### The band gaps of crystals that contain fluorine

The following table gives calculated values for 14 crystals that contain fluorine: the band gaps, obtained with PBE0 in VASP 6.6.1. Before these calculations, the structures had been relaxed with PBE. The mean atomic mass is not a result of the calculations. It follows directly from the chemical formula.

| crystal | mean atomic mass (u) | band gap (eV) |
|---|---|---|
| MgF2 (Imma) | 20.8 | 9.27 |
| MgF2 (rutile) | 20.8 | 9.86 |
| K2MgCrF6 (I4/mmm) | 26.8 | 5.20 |
| GaHF2 (P4/mmm) | 27.2 | 3.41 |
| GaF3 (R-3c) | 31.7 | 7.82 |
| Na2BrF (Pmmn) | 36.2 | 5.23 |
| InHF2 (P4/mmm) | 38.5 | 3.11 |
| LaYF6 (P2/m) | 42.7 | 10.05 |
| CsSbF6 (R-3) | 46.1 | 7.91 |
| CdF2 (fluorite) | 50.1 | 5.71 |
| CsBiF6 (R-3) | 57.0 | 5.72 |
| BaF2 (fluorite) | 58.4 | 9.31 |
| La2SbBrF2 (P4mm) | 86.2 | 1.30 |
| PbBrF (P4/nmm) | 102.0 | 4.36 |

No crystal in the table has a band gap above that of LaYF6, which is 10.05 eV, and none has one below that of La2SbBrF2, which is 1.30 eV. Sorting the crystals by band gap leaves the mean atomic mass without any clear order, so the two appear unrelated in this set. The band gap of MgF2 (Imma) (9.27 eV) is close to that of BaF2 (9.31 eV). Their mean atomic mass, however, differs clearly, at 20.8 u against 58.4 u. If we take only the 3 crystals that contain bromine, the mean band gap is 3.63 eV. The crystals outside this group give a mean of 7.03 eV.